**Results for crystals of two elements: volume per atom and density**

The values in this table come from PBE calculations in VASP and cover the volume per atom and density of 11 crystals of two elements. The calculations do not produce the mean atomic mass. It comes directly from the chemical formula.

```
crystal     structure  volume per atom (Å³)  density (g/cm³)  mean atomic mass (u)
FeCo5          P4/mmm                 11.07             8.76                 58.42
Mn3Ag      Cu3Au type                 15.34             7.38                 68.17
Si3S           I4/mmm                 16.69             2.89                 29.08
CaO            P3_212                 16.94             2.75                 28.04
Ta5N           P4/mmm                 25.96             9.79                153.13
Ge3Cl2         P6/mmm                 27.93             3.43                 57.76
Sb2Se    antifluorite                 28.61             6.24                107.50
CdBr        rock salt                 30.34             5.26                 96.16
Mg4Br          P4/mmm                 30.54             1.93                 35.42
RbBr              R3m                 59.29             2.32                 82.69
KI2             Pn-3m                 84.11             1.93                 97.63
```

- In general, the volume per atom falls as the density rises, although not in every case.
- The tendency does not hold between Sb2Se and Si3S: the density is 6.24 g/cm³ for Sb2Se and 2.89 g/cm³ for Si3S, but the volume per atom is 28.61 Å³ for Sb2Se and 16.69 Å³ for Si3S, so Sb2Se has the larger volume per atom.
- The higher density of Sb2Se comes from the mass of its atoms. They average 107.50 u, compared with 29.08 u in Si3S, which outweighs the larger volume per atom of Sb2Se.